Crystals that contain zirconium, computed density and mean nearest-neighbour distance

Calculations with MACE-MPA-0 in MACE were carried out for 9 crystals that contain zirconium. The table gives the resulting density and mean nearest-neighbour distance. The mean atomic mass listed in the table is not a calculated result. It follows directly from the chemical formula.

| crystal | structure | density (g/cm³) | mean nearest-neighbour distance (Å) | mean atomic mass (u) |
|---|---|---|---|---|
| ZrHfTi2O8 | I-4m2 | 5.444 | 1.87 | 41 |
| ZrGe3O8 | C222 | 5.098 | 1.93 | 36 |
| Zr2AuSbO6 | P4/mmm | 7.039 | 2.23 | 60 |
| ZrTa2C3 | C2/m | 11.544 | 2.24 | 82 |
| Zr2TiC3 | Immm | 5.963 | 2.28 | 44 |
| ZrWS4 | P222_1 | 4.197 | 2.31 | 67 |
| Zr2Sn2SeS7 | Cm | 4.061 | 2.59 | 60 |
| ZrPdSi | P-62m | 7.539 | 2.62 | 75 |
| ZrGa6W | C2/m | 8.921 | 2.68 | 87 |

Of the crystals in the table, ZrGa6W has the largest mean nearest-neighbour distance (2.68 Å) and ZrHfTi2O8 the smallest (1.87 Å). In most cases, a crystal with a larger mean nearest-neighbour distance also has a higher mean atomic mass. Comparing Zr2Sn2SeS7 with ZrTa2C3 gives a counterexample. The mean nearest-neighbour distance is larger for Zr2Sn2SeS7 (2.59 Å against 2.24 Å), while the mean atomic mass is lower (60 u against 82 u).